Computed longitudinal speed of sound, transverse speed of sound and minimum optical phonon frequency for crystals of space group P4/mmm

We report here the longitudinal speed of sound, transverse speed of sound and minimum optical phonon frequency of 18 crystals of space group P4/mmm, as calculated at the SevenNet-0 level in SevenNet. It should be borne in mind that the mean atomic mass is determined by the formula and not by the calculations.

| crystal | longitudinal speed of sound (km/s) | transverse speed of sound (km/s) | min. optical phonon at Γ (cm⁻¹) | mean atomic mass (u) |
|---|---|---|---|---|
| Pb2SeS | 3.13 | 1.66 | −45 | 131.4 |
| CaTe3 | 3.34 | 1.65 | −66 | 105.7 |
| TiTaW2 | 4.15 | 1.57 | 49 | 149.1 |
| FePt | 4.18 | 1.98 | 98 | 125.5 |
| ScZn2Ge | 4.43 | 1.86 | 49 | 62.1 |
| ScTaCo2 | 4.45 | 1.82 | 102 | 85.9 |
| TaCo2Ir | 4.46 | 1.98 | 49 | 122.8 |
| TaAl | 4.73 | 1.84 | 245 | 104.0 |
| AlCo2W | 5.24 | 2.18 | 109 | 82.2 |
| Ba2Nb3PbO9 | 5.96 | 3.03 | −30 | 60.3 |
| Zr2SeN | 6.03 | 2.65 | −220 | 68.9 |
| Ca2TaSnO6 | 6.08 | 3.19 | −213 | 47.6 |
| Ba2Zr3PbO9 | 6.30 | 3.48 | −103 | 60.0 |
| Ba2ZrSnO6 | 6.36 | 3.65 | 77 | 58.1 |
| CaSnSO2 | 6.43 | 3.60 | −215 | 44.6 |
| K2TaNbO6 | 7.52 | 4.36 | −169 | 44.8 |
| YScN2 | 7.97 | 4.45 | 174 | 40.5 |
| ZrTiCN | 8.49 | 4.74 | 165 | 41.3 |

Broadly speaking, the longitudinal speed of sound follows the transverse speed of sound: where one is higher, the other is usually higher. FePt and TaAl depart from this pattern: with 1.98 km/s against 1.84 km/s, FePt has the higher transverse speed of sound, yet its longitudinal speed of sound of 4.18 km/s is lower than the 4.73 km/s found for TaAl. Of the crystals considered, ZrTiCN has the highest longitudinal speed of sound, at 8.49 km/s, whereas Pb2SeS, at 3.13 km/s, has the lowest. In the table, imaginary phonon frequencies are given as negative values. Their presence shows that the structure is not stable in this form.